# Crystals of four elements: calculated mean nearest-neighbour distance and density

This table covers 9 crystals of four elements. The columns give mean nearest-neighbour distance and density, calculated with r2SCAN using VASP 6.6.1.

```
crystal           mean nearest-neighbour distance (Å)  density (g/cm³)
HfNbAlN3 (P-3m1)                                 2.13              9.2
Hf2SiSnO8 (Immm)                                 1.91              7.9
SrHfGa2O6 (R32)                                  2.00              7.5
Ga2CuAgSe4 (P1)                                  2.41              5.5
Cu2HgGeS4 (I-4)                                  2.31              5.5
KScSn2O6 (Pmm2)                                  2.08              5.1
CsKPtC2 (P2/c)                                   2.15              4.9
MgCd3SeS3 (R3m)                                  2.50              4.4
CsSnI2Br (Imma)                                  3.27              4.3
```

Sorting by the mean nearest-neighbour distance roughly sorts the crystals by the density in reverse. The tendency does not hold for HfNbAlN3 and SrHfGa2O6. HfNbAlN3 has a larger mean nearest-neighbour distance (2.13 Å vs. 2.00 Å). Its density is nonetheless higher (9.2 g/cm³ vs. 7.5 g/cm³). Ga2CuAgSe4 likewise runs against the tendency when compared with CsKPtC2. The mean nearest-neighbour distance of Ga2CuAgSe4 is 2.41 Å, which is larger than the 2.15 Å of CsKPtC2. Its density, however, is 5.5 g/cm³ and thus higher than 4.9 g/cm³.